For 10 sheets that contain tin, band gap, mean nearest-neighbour distance and in-plane Young's modulus were calculated with PBE using GPAW and are tabulated below.

| crystal | band gap (eV) | mean nearest-neighbour distance (Å) | in-plane Young's modulus (N/m) |
|---|---|---|---|
| GeSn2Te6 | 0.000 | 2.87 | 20 |
| CuSnO2 | 0.000 | 2.03 | 52 |
| HgSnS2 | 0.491 | 2.58 | 25 |
| SnBiSbS4 | 0.676 | 2.79 | 87 |
| CdSnTeSe | 0.707 | 2.72 | 16 |
| ZnSnS2 | 1.717 | 2.45 | 56 |
| SnPbI4 | 2.113 | 3.23 | 14 |
| SnIBr | 2.205 | 3.10 | 15 |
| SnPbBr4 | 2.222 | 3.04 | 15 |
| SnPbCl4 | 2.478 | 2.90 | 16 |

The in-plane Young's modulus is highest for SnBiSbS4 (87 N/m) and lowest for SnPbI4 (14 N/m). A larger mean nearest-neighbour distance tends to go with a lower in-plane Young's modulus, with some exceptions. SnBiSbS4 is an exception: its mean nearest-neighbour distance is larger than that of CuSnO2 (2.79 Å against 2.03 Å), yet its in-plane Young's modulus is higher (87 N/m against 52 N/m). Mean in-plane Young's modulus: 56 N/m for the 3 crystals that contain sulfur, 21 N/m for the rest.